We calculate the maximum atomic spin moment and formation energy of 10 crystals of four elements with PBE+U, using VASP, and collect the values in the table below.

| crystal | max. spin moment of an atom (μB) | formation energy (eV/atom) |
|---|---|---|
| Na2MnSi2O6 (Fdd2) | 4.6 | -2.750 |
| Na2Fe2Bi2O7 (P-3m1) | 4.2 | -1.633 |
| Sr4VMnO8 (Cmmm) | 3.8 | -2.875 |
| Rb2MnPd3O6 (R-3m) | 3.3 | -1.386 |
| Cs2LiCr3F12 (R-3m) | 2.9 | -3.128 |
| K3V2SbO6 (C2/m) | 2.6 | -2.004 |
| NaScCrO4 (P2_1) | 2.2 | -2.710 |
| Y2TiNiO6 (P2_1/c) | 1.8 | -3.345 |
| Ba3V2IrO9 (P6_3/mmc) | 1.0 | -2.603 |
| Na3LuV2O8 (P2_1/c) | 0.0 | -2.710 |

Sorting by formation energy leaves the maximum atomic spin moment without a recognizable pattern. The highest formation energy belongs to Rb2MnPd3O6 (-1.386 eV/atom), the lowest to Y2TiNiO6 (-3.345 eV/atom).